**Density and volume per atom calculated for crystals that contain titanium**

We calculated the density and volume per atom of 15 crystals that contain titanium with PET-MAD-S 1.6 in UPET 0.3.1. The table gives the values. Unlike the other columns, the mean atomic mass did not come from the calculations. It followed directly from the formula.

| crystal | structure | mean atomic mass (u) | density (g/cm³) | volume per atom (Å³) |
|---|---|---|---|---|
| ZrTi3Si8 | Cm | 38 | 4.3 | 14.8 |
| Ti3NiSi4 | Pmc2_1 | 39 | 4.6 | 14.2 |
| Sr2TiO4 | I4/mmm | 41 | 5.0 | 13.6 |
| Ti2NbWO8 | Imm2 | 42 | 6.3 | 11.0 |
| TiAl4Mo | Amm2 | 42 | 4.6 | 15.3 |
| ZrTiSi2 | Pmc2_1 | 49 | 5.0 | 16.4 |
| TiWO4 | Pmn2_1 | 49 | 7.6 | 10.8 |
| TiSiGe | P2/c | 50 | 5.5 | 14.8 |
| TiMoN | I-4m2 | 53 | 7.3 | 12.0 |
| Ti3SiGe2 | P6_3/mmc | 53 | 5.1 | 17.1 |
| TiTa2MoSi8 | Pmm2 | 61 | 7.1 | 14.2 |
| Ti4Cu3Ag | Amm2 | 61 | 6.9 | 14.8 |
| HfTi2TaN4 | Pmm2 | 64 | 10.4 | 10.2 |
| TiWBi2O8 | C2 | 65 | 8.4 | 12.8 |
| TiTa | P-3m1 | 114 | 10.6 | 18.0 |

The highest density in the table was found for TiTa (10.6 g/cm³), the lowest density for ZrTi3Si8 (4.3 g/cm³). A higher density tended to go with a higher mean atomic mass in this set. TiWO4 did not follow this tendency. Its density was higher than that of Ti3SiGe2 (7.6 g/cm³ against 5.1 g/cm³), yet its mean atomic mass was lower, at 49 u against 53 u. Ti3SiGe2 had heavier atoms than TiWO4 and was still less dense. The reason was the volume per atom, which was 17.1 Å³ for Ti3SiGe2 and 10.8 Å³ for TiWO4. The 3 crystals that contain tantalum had a mean density of 9.4 g/cm³, against 5.9 g/cm³ for the remaining crystals. Although their density was almost equal, at 10.4 g/cm³ for HfTi2TaN4 and 10.6 g/cm³ for TiTa, the mean atomic mass differed clearly, with 64 u for HfTi2TaN4 and 114 u for TiTa.